Formation energy, maximum zone-centre phonon frequency without LO shift and minimum optical phonon frequency across crystals of space group Pmm2

For 15 crystals of space group Pmm2, we calculated the formation energy, maximum zone-centre phonon frequency without LO shift and minimum optical phonon frequency. The calculations used PET-OMAD-S and were carried out in UPET 0.3.1. The mean atomic mass comes from the formula alone, not from the calculations.

| crystal | formation energy (eV/atom) | max. phonon at Γ, no LO shift (cm⁻¹) | min. optical phonon at Γ (cm⁻¹) | mean atomic mass (u) |
|---|---|---|---|---|
| Ti3NbSi2C2 | -0.3389 | 721 | 100.8 | 40 |
| Ti2TaAl5 | -0.3547 | 353 | 140.3 | 51 |
| HfTi2VSi4 | -0.5169 | 414 | 71.5 | 55 |
| Ti3WSi4 | -0.4750 | 444 | 126.2 | 55 |
| HfV3Si4 | -0.3778 | 429 | 98.2 | 55 |
| AlGaIn2P4 | -0.3276 | 407 | 60.9 | 56 |
| KAlTeS | -0.8452 | 407 | 61.6 | 56 |
| AlGaIn2As4 | -0.2690 | 333 | 49.4 | 78 |
| GaIn3As3N | -0.0658 | 396 | 40.7 | 82 |
| ScTaGa2 | -0.2535 | 265 | 31.9 | 91 |
| PdPtS2 | -0.4415 | 443 | 35.6 | 91 |
| CuRu3 | 0.2378 | 256 | 117.2 | 92 |
| ZrHf3Si4 | -0.5644 | 359 | -100.1 | 92 |
| AlGaIn2Sb4 | -0.0869 | 296 | 42.5 | 102 |
| Lu2Zn3In3 | -0.2914 | 160 | 51.1 | 111 |

The minimum optical phonon frequency is highest for Ti2TaAl5 (140.3 cm⁻¹) and lowest for ZrHf3Si4 (-100.1 cm⁻¹). In most cases, the crystals with the higher minimum optical phonon frequency show the lower mean atomic mass. CuRu3 and AlGaIn2P4 go against this tendency. CuRu3 has the higher minimum optical phonon frequency, 117.2 cm⁻¹ against 60.9 cm⁻¹. Yet its mean atomic mass is higher, 92 u against 56 u. Moving one element down its group yields the series AlGaIn2P4 60.9 cm⁻¹, AlGaIn2As4 49.4 cm⁻¹, AlGaIn2Sb4 42.5 cm⁻¹. The minimum optical phonon frequency goes down every time. The phonon frequencies are listed below. Where a value is negative, the frequency is in fact imaginary. That is a sign that this arrangement of atoms is not stable. Calculations like these cannot tell whether every one of these crystals can actually be made. Some of them exist only on paper.